## Calculated lattice parameter a and density for crystals of space group P1

The values of lattice parameter a and density shown here for 8 crystals of space group P1 were obtained from calculations with PBE+D3(BJ), run in CP2K.

| crystal | a (Å) | density (g/cm³) |
|---|---|---|
| Zn4SiGeSn2N8 | 5.3352 | 6.00 |
| CdAg2GeSe4 | 7.2565 | 5.64 |
| In5AsP3N | 7.0374 | 5.22 |
| AlGaIn8As4P6 | 7.2418 | 4.85 |
| K4ZnCd3O6 | 6.3341 | 4.39 |
| K4Zn3CdO6 | 6.0435 | 4.16 |
| AlGaIn2P4 | 7.7099 | 4.08 |
| SiO2 | 4.9152 | 1.95 |

- No clear connection between lattice parameter a and density can be seen among these crystals.
- In density, the table spans from SiO2, at 1.95 g/cm³, up to Zn4SiGeSn2N8, at 6.00 g/cm³.
- Of the crystals in the table, 3 contain oxygen. Their mean density is 3.50 g/cm³, against 5.16 g/cm³ for the others.